Sheets that contain selenium and their calculated band gap and mean nearest-neighbour distance

What you see in the table are the band gap and mean nearest-neighbour distance of 16 sheets that contain selenium, calculated with PBEsol using VASP 6.6.1.

```
crystal,band gap (eV),mean nearest-neighbour distance (Å)
InBiTe2Se,0.619,2.942
Pb4TeSe3,0.928,2.838
InSb3Te3Se3,0.481,2.833
Sc3Sb3Te6SeS2,0.729,2.826
InBi2Sb3Se9,0.656,2.793
Sn4TeSe3S4,0.369,2.647
TaBiSe4,0.000,2.627
Ga2TeSe2,0.000,2.602
Zr3PtSe8,0.219,2.595
VSbTeSe3,0.000,2.558
Hf4P2Se3SCl2,0.233,2.547
Al3GaIn2Te3Se6,0.658,2.524
W2MoTe2Se3S,1.485,2.518
TiPtTeSe3,0.000,2.496
Mo2SnTeSeS4,0.000,2.466
Ga3Se2S,2.220,2.390
```

The band gap and the mean nearest-neighbour distance seem unrelated for these crystals, at least in any way the table makes clear. Of all the crystals here, InBiTe2Se has the largest mean nearest-neighbour distance, at 2.942 Å, and Ga3Se2S has the smallest, at 2.390 Å.